# Films that contain zirconium and their density of states near the Fermi level and work function

Below you'll find 10 films that contain zirconium with their density of states near the Fermi level and work function. These are calculated values. The method was LDA, run in VASP. The structures were not relaxed with the method used here. That step was done with PBE.

| crystal | crystal structure | film | DOS within 0.2 eV of the Fermi level (states/eV per atom) | work function (eV) |
|---|---|---|---|---|
| ZrTiGe2(11-20) | R-3m | 7.6 Å | 0.808 | 4.6 |
| ZrOs(110) | CsCl type | 13.9 Å | 0.619 | 4.5 |
| ZrSi2(001) | Cmcm | 3.7 Å | 0.580 | 4.4 |
| ZrTiC2(110) | P4/mmm | 9.1 Å | 0.183 | 4.3 |
| ZrVSi(100) | P4/nmm | 9.2 Å | 0.897 | 4.1 |
| ZrSi(010) | Pnma | 3.8 Å | 0.664 | 4.1 |
| Zr3Si2(100) | P4/mbm | 3.6 Å | 1.242 | 3.9 |
| ZrGe(010) | Pnma | 7.9 Å | 0.545 | 3.8 |
| Zr2Ni(101) | I4/mcm | 10.2 Å | 1.216 | 3.8 |
| ZrHfH4(010) | C2/m | 7.0 Å | 0.372 | 3.3 |

I see no clear relation between density of states near the Fermi level and work function in this table. Zr3Si2(100) comes out with the highest density of states near the Fermi level, 1.242 states/eV per atom. At the other end is ZrTiC2(110), with 0.183 states/eV per atom.